For 16 films that contain oxygen, the ionisation energy, electron affinity and band gap were calculated with PBEsol using Quantum ESPRESSO, and the results are collected in the table below. The geometries come from an earlier relaxation with PBE.

```
crystal            crystal structure                    film  ionisation energy (eV)  electron affinity (eV)  band gap (eV)
CO2(100)                    P4_12_12                   4.1 Å                     8.1                   3.360          4.706
NaNbO3(10-11)                      –   9 Å, O at the surface                     6.4                   2.655          3.791
ScAlO3(001)                     C2/m                  19.2 Å                     6.1                   2.335          3.786
HfSiO4(001)                   P2_1/c                   7.5 Å                     5.8                   2.602          3.208
Sr2ZrHfO6(001)                P2_1/c                   5.9 Å                     5.0                   1.835          3.203
HfO2(100)                   P4_2/nmc                   9.0 Å                     5.1                   1.948          3.113
MgO(10-10)                  P6_3/mmc                  18.3 Å                     5.3                   2.240          3.050
Li2O(111)               antifluorite                  10.7 Å                     4.0                   0.994          2.986
ZrTiO4(100)                    I-4m2                   7.8 Å                     6.9                   3.926          2.928
Na2Nb2SeO5(10-11)                  –  9 Å, Se at the surface                     6.2                   3.795          2.443
Y2O3(11-20)                    P-3m1                   5.5 Å                     3.9                   1.705          2.190
SiGeO4(010)                     Cmmm                   9.3 Å                     7.6                   5.772          1.813
In2O3(0001)                     R-3c                   4.9 Å                     5.7                   4.566          1.119
MgZnO2(10-10)                   R-3m                   5.3 Å                     4.9                   3.882          1.051
KAlMo2O8(10-10)                P-3m1                   9.7 Å                     6.4                   5.764          0.592
GeO2(001)                          –  7 Å, Ge at the surface                     7.1                   6.646          0.454
```

GeO2(001) has the largest electron affinity in the table, at 6.646 eV, whereas the smallest electron affinity belongs to Li2O(111), at 0.994 eV. As the ionisation energy becomes higher, the electron affinity mostly becomes larger too, with some exceptions. ScAlO3(001) and MgZnO2(10-10) go against this tendency. The ionisation energy is higher for ScAlO3(001) (6.1 eV) than for MgZnO2(10-10) (4.9 eV), whereas the electron affinity of ScAlO3(001), 2.335 eV, is smaller than that of MgZnO2(10-10), 3.882 eV. CO2(100) likewise does not follow the trend when set against KAlMo2O8(10-10). Its ionisation energy is higher (8.1 eV versus 6.4 eV), whereas its electron affinity is smaller (3.360 eV versus 5.764 eV). For the 3 crystals that contain hafnium, the mean electron affinity comes to 2.128 eV. For all other crystals it is 3.665 eV.